Using Quantum ESPRESSO with B3LYP, the band gaps were computed for 6 crystals of four elements. The table below summarises the results. These calculations were based on structures that had earlier been relaxed with PBE. The mean atomic mass given in the table was not a result of the calculations but followed from the chemical formula.

| crystal | mean atomic mass (u) | band gap (eV) |
|---|---|---|
| Cs2Rb2BrCl3 (P4mm) | 78 | 6.136 |
| BaSrTi2O6 (Fm-3m) | 42 | 3.571 |
| RbMgScN2 (P-4m2) | 37 | 2.643 |
| RbCaScN2 (P-4m2) | 40 | 2.468 |
| RbScZnN2 (P-4m2) | 45 | 2.100 |
| RbScCdN2 (P-4m2) | 54 | 1.573 |

The largest band gap in the table was that of Cs2Rb2BrCl3 (6.136 eV), and the smallest was that of RbScCdN2 (1.573 eV). Across these crystals, the band gap varied without any evident pattern with respect to the mean atomic mass.